### Calculated mean nearest-neighbour distance, longitudinal speed of sound and bulk modulus for crystals of three elements

We calculated mean nearest-neighbour distance, longitudinal speed of sound and bulk modulus for 12 crystals of three elements with EAM, using LAMMPS. The table gives the results. The mean atomic mass is not a calculated result but follows from the formula.

```
crystal,structure,mean nearest-neighbour distance (Å),mean atomic mass (u),longitudinal speed of sound (km/s),bulk modulus (GPa)
TaAgW2,Cmm2,2.75,164.1,4.31,194.28
Ta8Co3Ni,P422,2.58,140.3,3.92,162.12
Co2PdPt,C2/m,2.61,104.8,4.84,223.84
Fe5Ni2Pt3,P4/mmm,2.52,98.2,4.25,180.22
CoNi2Pt,P4mm,2.49,92.8,4.50,184.41
FeNi2Pt,Pmma,2.48,92.1,4.40,182.43
Co3Ni4Pt,P2/m,2.48,75.8,5.01,187.94
Co2Ni5Pt,I4/mmm,2.51,75.8,5.11,195.08
CoNiPd,P-6m2,2.44,74.7,4.70,154.24
Fe2Ni2Mo,C2/m,2.50,65.0,5.16,151.03
Al12CuPt3,Im-3m,2.77,60.8,5.56,139.95
Co2NiCu2,Immm,2.50,60.7,5.26,156.25
```

A higher longitudinal speed of sound generally goes with a lower mean atomic mass in this set. An exception: the longitudinal speed of sound of Co2PdPt is higher than that of FeNi2Pt (4.84 km/s against 4.40 km/s), whereas its mean atomic mass is higher (104.8 u against 92.1 u). Al12CuPt3 has the highest longitudinal speed of sound in the table, 5.56 km/s. The lowest longitudinal speed of sound, 3.92 km/s, belongs to Ta8Co3Ni.